With GPAW, the density of states near the Fermi level, defect formation energy, outward shift of the neighbours and maximum shift of a host atom were computed at the PBE+D3(BJ) level for 12 point defects in crystals that contain molybdenum, which are collected in the following table.

| crystal | crystal structure | defect | DOS within 0.4 eV of the Fermi level (states/eV per atom) | defect formation energy (eV) | mean outward shift of neighbours (Å) | max. shift of a host atom (Å) |
|---|---|---|---|---|---|---|
| VMoSe3S | P3m1 | V-on-Mo antisite, cell of 24 atoms | 0.459 | 0.203 | -0.05 | 0.05 |
| W3MoTe8 | Pm | Te vacancy (site 8 of 8), cell of 23 atoms | 0.359 | 2.512 | 0.09 | 0.29 |
| NbMoSe2S2 | P-6m2 | S vacancy, cell of 23 atoms | 0.303 | 2.926 | 0.14 | 0.34 |
| TaMo3Se8 | P-6m2 | Se vacancy (site 3 of 4), cell of 35 atoms | 0.258 | 3.221 | 0.00 | 0.07 |
| TaWMo2Se8 | Pmm2 | Se vacancy (site 1 of 4), cell of 23 atoms | 0.364 | 3.327 | -0.03 | 0.04 |
| NbWMo2S8 | Pmm2 | S vacancy (site 1 of 4), cell of 23 atoms | 0.325 | 3.473 | -0.02 | 0.05 |
| NbW2MoS8 | P-6m2 | S vacancy (site 3 of 4), cell of 35 atoms | 0.203 | 3.581 | -0.03 | 0.03 |
| TaW2MoS8 | P-6m2 | S vacancy (site 3 of 4), cell of 35 atoms | 0.188 | 3.596 | -0.03 | 0.03 |
| TaMoSe2S2 | P3m1 | Se-on-Mo antisite, cell of 24 atoms | 0.498 | 5.010 | 0.11 | 0.22 |
| VMoSe2S2 | P-6m2 | V vacancy, cell of 23 atoms | 0.469 | 5.402 | 0.09 | 0.10 |
| NbMoS4 | P-6m2 | Nb vacancy, cell of 23 atoms | 0.280 | 5.735 | 0.03 | 0.06 |
| Ta2WMoS8 | Pmm2 | Ta vacancy (site 1 of 2), cell of 23 atoms | 0.490 | 6.375 | 0.03 | 0.08 |

Among the listed crystals, the outward shift of the neighbours of the S vacancy in NbMoSe2S2 is largest and that of the V-on-Mo antisite in VMoSe3S is smallest, with 0.14 Å and -0.05 Å respectively. Crystals with a larger outward shift of the neighbours tend to have a larger maximum shift of a host atom as well. One deviation is found for the S vacancy in NbW2MoS8 and the V-on-Mo antisite in VMoSe3S. The outward shift of the neighbours is -0.03 Å for the S vacancy in NbW2MoS8 and -0.05 Å for the V-on-Mo antisite in VMoSe3S, while the maximum shift of a host atom is 0.03 Å and 0.05 Å, so the maximum shift of a host atom of the S vacancy in NbW2MoS8 is smaller despite its larger outward shift of the neighbours.